Calculated lattice parameter c, linear thermal expansion coefficient at 300 K and transverse speed of sound for crystals of space group R-3c that contain oxygen

The table lists the lattice parameter c, linear thermal expansion coefficient at 300 K and transverse speed of sound of 10 crystals of space group R-3c that contain oxygen. I calculated all values with PET-OMAD-S in UPET.

```
crystal  c (Å)  linear thermal expansion at 300 K (×10⁻⁶/K)  transverse speed of sound (km/s)
LuBO3    16.72                                        10.49                             2.151
NaNO3    16.47                                        50.54                             2.599
CdCO3    16.11                                        10.28                             2.667
InBO3    15.45                                         4.45                             3.673
LiNO3    14.93                                        36.84                             3.618
GaBO3    14.20                                         6.80                             4.591
Ti2O3    13.88                                         6.46                             3.365
Rh2O3    13.82                                         4.98                             3.535
AlBO3    13.72                                         6.28                             6.094
Ga2O3    13.45                                         7.35                             3.802
```

- The highest transverse speed of sound in the table belongs to AlBO3 (6.094 km/s), the lowest to LuBO3 (2.151 km/s).
- The transverse speed of sound and the lattice parameter c tend to move in opposite directions in this set.
- Against this trend, InBO3 has a lattice parameter c of 15.45 Å, which is larger than the 13.88 Å of Ti2O3, although its transverse speed of sound of 3.673 km/s is higher than the 3.365 km/s of Ti2O3.
- Comparing GaBO3 with Rh2O3 gives another exception, since for GaBO3 a higher transverse speed of sound (4.591 km/s against 3.535 km/s) comes together with a lattice parameter c that is larger (14.20 Å against 13.82 Å).
- Along AlBO3 6.094 km/s, GaBO3 4.591 km/s, InBO3 3.673 km/s, where one element moves down its group, the transverse speed of sound falls step by step.